Calculated maximum zone-centre phonon frequency without LO shift, elastic constant C44, minimum optical phonon frequency and bulk modulus of crystals of three elements

Set: 11 crystals of three elements. Quantities: maximum zone-centre phonon frequency without LO shift, elastic constant C44, minimum optical phonon frequency and bulk modulus. Source: r2SCAN+D3(BJ) calculations in the unnamed plane-wave code.

| crystal | structure | max. phonon at Γ, no LO shift (cm⁻¹) | C44 (GPa) | min. optical phonon at Γ (cm⁻¹) | bulk modulus (GPa) |
|---|---|---|---|---|---|
| SnSeS | P3m1 | 318.92 | 9.11 | 145.3 | 33.72 |
| MoTeSe | P-6m2 | 342.05 | 18.03 | 25.3 | 46.20 |
| MoSiSn | P3_212 | 342.14 | 111.10 | 113.6 | 174.15 |
| PtSnS4 | P3m1 | 366.04 | 10.78 | 26.2 | 42.95 |
| LiMgBi | half-Heusler | 384.02 | 29.37 | 129.2 | 39.33 |
| SrCa2F6 | I4/mmm | 416.71 | 33.82 | 106.8 | 85.92 |
| ScInN2 | R-3m | 608.61 | 97.44 | 142.2 | 205.08 |
| ZnSiN2 | P-6m2 | 634.15 | 133.33 | −474.5 | 217.34 |
| Lu2Zr2O7 | Fd-3m | 794.14 | 88.46 | 26.8 | 185.38 |
| Sc2Zr2O7 | Fd-3m | 808.78 | 69.12 | −131.0 | 182.05 |
| MgGeN2 | P3m1 | 845.66 | 60.22 | 164.6 | 148.48 |

A higher bulk modulus usually goes with a higher elastic constant C44 in this table. Lu2Zr2O7 goes against this. Its bulk modulus is higher than that of MoSiSn (185.38 GPa against 174.15 GPa). Yet its elastic constant C44 is lower (88.46 GPa against 111.10 GPa). Where a frequency below is negative, it is imaginary. In that case the structure does not hold in this form.